Results for crystals of three elements: degree of spin polarisation near the Fermi level and net spin moment per atom

For 12 crystals of three elements, degree of spin polarisation near the Fermi level and net spin moment per atom were calculated with PBE using GPAW. The results are given below. The geometries were taken from a previous relaxation with PBEsol.

| crystal | degree of spin polarisation (%) | net moment per atom (μB) |
|---|---|---|
| FeNiRu2 (C2/m) | 3.69 | 0.526 |
| TiMnGa2 (Cmmm) | 4.17 | 0.539 |
| V2AgSb3 (P-4m2) | 6.87 | 0.305 |
| Mn3PdN (Pm-3m) | 7.14 | 1.737 |
| NbMnSi (P-62m) | 41.59 | 0.214 |
| Ni2PCl (P3m1) | 49.48 | 0.134 |
| MnCoPb (half-Heusler) | 53.21 | 1.157 |
| LiFePt2 (P4/mmm) | 53.27 | 0.955 |
| Fe2CoPd5 (P4/mmm) | 54.12 | 1.223 |
| TiVFe2 (P4/mmm) | 60.65 | 0.167 |
| Cr2BiSb3 (Pm) | 83.64 | 0.670 |
| TiNbO4 (P-4m2) | 89.29 | 0.156 |

In this table, net spin moment per atom and degree of spin polarisation near the Fermi level appear unrelated. TiNbO4 has the highest degree of spin polarisation near the Fermi level, at 89.29 %. FeNiRu2 has the lowest, at 3.69 %.